Listed here are 6 crystals that contain zirconium with their maximum zone-centre phonon frequency without LO shift, minimum direct gap and minimum optical phonon frequency, calculated at the PBEsol level using the unnamed code.

```json
[
  {"crystal": "ZrGeO4", "structure": "I4_1/a", "max. phonon at Γ, no LO shift (cm⁻¹)": 766, "minimum direct gap (eV)": 4.02, "min. optical phonon at Γ (cm⁻¹)": 159.32},
  {"crystal": "ZrTi3O8", "structure": "P2", "max. phonon at Γ, no LO shift (cm⁻¹)": 794, "minimum direct gap (eV)": 2.79, "min. optical phonon at Γ (cm⁻¹)": 121.37},
  {"crystal": "Ba3Zr2HfO9", "structure": "P-3m1", "max. phonon at Γ, no LO shift (cm⁻¹)": 786, "minimum direct gap (eV)": 3.44, "min. optical phonon at Γ (cm⁻¹)": 83.29},
  {"crystal": "ZrSiO4", "structure": "C2/m", "max. phonon at Γ, no LO shift (cm⁻¹)": 1032, "minimum direct gap (eV)": 4.37, "min. optical phonon at Γ (cm⁻¹)": -95.82},
  {"crystal": "ZrHfPb2O6", "structure": "P4/mmm", "max. phonon at Γ, no LO shift (cm⁻¹)": 758, "minimum direct gap (eV)": 2.36, "min. optical phonon at Γ (cm⁻¹)": -127.62},
  {"crystal": "Zr2TiPb3O9", "structure": "Amm2", "max. phonon at Γ, no LO shift (cm⁻¹)": 766, "minimum direct gap (eV)": 2.76, "min. optical phonon at Γ (cm⁻¹)": -132.68}
]
```

The minimum direct gap ranges from 2.36 eV for ZrHfPb2O6 to 4.37 eV for ZrSiO4. The table shows a general trend of larger minimum direct gaps in crystals with higher maximum zone-centre phonon frequencies without LO shift. The tendency does not hold for ZrTi3O8 and ZrGeO4. The maximum zone-centre phonon frequency without LO shift is 794 cm⁻¹ for ZrTi3O8 and 766 cm⁻¹ for ZrGeO4, so it is higher for ZrTi3O8, whereas the minimum direct gap of ZrTi3O8 (2.79 eV) is smaller than that of ZrGeO4 (4.02 eV). The maximum zone-centre phonon frequency without LO shift does not separate ZrGeO4 and ZrHfPb2O6 (766 cm⁻¹ against 758 cm⁻¹), but the minimum direct gap does, at 4.02 eV and 2.36 eV. Where the table gives a phonon frequency with a minus sign, the frequency is in fact imaginary. Such a mode means that the crystal is not stable in the form I computed.